Table of band gaps for crystals that contain tin

For 12 crystals that contain tin, we calculated the band gaps with PBE0@PBE, running GPAW. Here is what came out. Before these calculations, we relaxed all structures with PBE. The mean atomic mass in the table follows from the formula alone, so no calculation was needed for it.

| crystal | structure | band gap (eV) | mean atomic mass (u) |
|---|---|---|---|
| GeSnC14 | P-4m2 | 3.4 | 22.47 |
| ZnSnF6 | Pm | 4.7 | 37.26 |
| Ge2SnN4 | Imma | 2.2 | 45.71 |
| SnO2 | Pa-3 | 2.6 | 50.24 |
| SrSnO3 | I4/mcm | 3.8 | 50.87 |
| Hf2GeSnO8 | Immm | 4.3 | 56.36 |
| SiSn | C2/c | 1.3 | 73.40 |
| K2SnBr6 | P4/mnc | 3.3 | 75.15 |
| SnS | Pnma | 2.0 | 75.38 |
| RbSnBr3 | cubic perovskite | 1.6 | 88.78 |
| ZnSn5Se5S | Pm | 2.0 | 90.49 |
| Tl2SnPbI6 | P4/mmm | 2.0 | 149.61 |

As a rough rule here, the higher the mean atomic mass, the smaller the band gap. Hf2GeSnO8 and Ge2SnN4 go against this. The mean atomic mass of Hf2GeSnO8 is higher (56.36 u versus 45.71 u), but its band gap, 4.3 eV, is larger than the 2.2 eV of Ge2SnN4.